**Calculated distance to the site's neighbours and change in volume per atom of point defects in crystals that contain nitrogen**

For 12 point defects in crystals that contain nitrogen, the table gives distance to the site's neighbours and change in volume per atom as calculated with PBE in the unnamed plane-wave code.

| crystal | crystal structure | defect | mean distance to neighbours (Å) | change in volume (%) |
|---|---|---|---|---|
| ZrSi2Ge2SnN8 | Pm | B-doped, cell of 42 atoms | 1.64 | −2.48 |
| AlN | wurtzite | Si-doped, cell of 48 atoms | 1.80 | 0.16 |
| Si3N4 | P6_3/m | C-doped, cell of 42 atoms | 1.82 | 0.95 |
| Si3Ge3N8 | Cc | O-doped, cell of 28 atoms | 1.92 | 1.60 |
| ScN | rock salt | 3.7% Ti | 2.17 | −0.86 |
| Li2PNO6 | R32 | Mn-doped, cell of 40 atoms | 2.20 | 0.00 |
| Ga5InN6 | P3m1 | Pb-doped, cell of 36 atoms | 2.29 | 3.25 |
| In2PN | P-4m2 | Sn-doped, cell of 32 atoms | 2.35 | 0.24 |
| Y2ScInN4 | I-4m2 | C-doped, cell of 32 atoms | 2.40 | 0.68 |
| Al3GaIn2N6 | P3m1 | Se-doped, cell of 36 atoms | 2.50 | 5.23 |
| GaIn5N6 | Pmm2 | Se-doped, cell of 24 atoms | 2.59 | 6.18 |
| Zr3N4 | Fd-3m | Si-doped, cell of 28 atoms | 2.73 | 3.04 |

- Crystals with a larger distance to the site's neighbours mostly have a larger change in volume per atom as well.
- Mn-doped Li2PNO6 and C-doped Si3N4 run against this: Mn-doped Li2PNO6 has the larger distance to the site's neighbours (2.20 Å against 1.82 Å), yet its change in volume per atom is smaller (0.00 % against 0.95 %).
- Sn-doped In2PN and O-doped Si3Ge3N8 also run against the tendency, since the distance to the site's neighbours is larger for Sn-doped In2PN (2.35 Å against 1.92 Å) but the change in volume per atom of Sn-doped In2PN (0.24 %) is smaller than that of O-doped Si3Ge3N8 (1.60 %).
- At 2.73 Å, the distance to the site's neighbours of Si-doped Zr3N4 is the largest in the table. At 1.64 Å, that of B-doped ZrSi2Ge2SnN8 is the smallest.
- The 3 crystals that contain silicon have a mean distance to the site's neighbours of 1.79 Å, the others one of 2.34 Å.